## Crystals that contain phosphorus: basal-plane thermal expansion coefficient at 300 K, elastic constant C11, minimum optical phonon frequency and Grüneisen parameter

The table below lists the basal-plane thermal expansion coefficient at 300 K, elastic constant C11, minimum optical phonon frequency and Grüneisen parameter of 10 crystals that contain phosphorus. I calculate all values with PET-OMAD-S in UPET.

| crystal | structure | basal-plane thermal expansion coefficient at 300 K (×10⁻⁶/K) | C11 (GPa) | min. optical phonon at Γ (cm⁻¹) | Grüneisen parameter at 300 K |
|---|---|---|---|---|---|
| GaBPN | P3m1 | 4.1 | 315.2 | 150.7 | 0.8 |
| GaB2P3 | P3m1 | 4.6 | 219.0 | 102.9 | 0.6 |
| Ca2PCl | R-3m | 21.6 | 77.8 | 93.9 | 1.6 |
| AlB2SbP2 | P3m1 | 6.4 | 184.5 | 93.5 | 0.8 |
| AlBSbP | P3m1 | -7.2 | 161.8 | 80.6 | 0.8 |
| K3Cu3P2 | R-3m | 54.9 | 46.3 | 74.4 | 1.8 |
| Al2InAsP2 | P3m1 | 4.0 | 120.8 | 53.6 | 0.5 |
| K4HgP2 | R-3m | 42.0 | 29.8 | 48.9 | 1.4 |
| K4BeP2 | R-3m | 38.8 | 31.9 | 48.5 | 1.3 |
| GaTlAsP | R3m | 2.2 | 105.0 | 41.5 | 0.7 |

K4HgP2 has the lowest elastic constant C11, 29.8 GPa, and GaBPN the highest, 315.2 GPa. The minimum optical phonon frequency and the elastic constant C11 mostly go together. A higher minimum optical phonon frequency usually comes with a higher elastic constant C11. Against this tendency, Ca2PCl has a higher minimum optical phonon frequency than AlBSbP (93.9 cm⁻¹ against 80.6 cm⁻¹) and yet a lower elastic constant C11 (77.8 GPa against 161.8 GPa). I find the same kind of exception when I compare K3Cu3P2 with GaTlAsP. With 74.4 cm⁻¹ against 41.5 cm⁻¹, K3Cu3P2 has the higher minimum optical phonon frequency, and still its elastic constant C11 is lower: 46.3 GPa, where GaTlAsP gives 105.0 GPa. Averaged over the crystals that contain boron, 4 in all, the elastic constant C11 is 220.1 GPa. For the rest it is 68.6 GPa.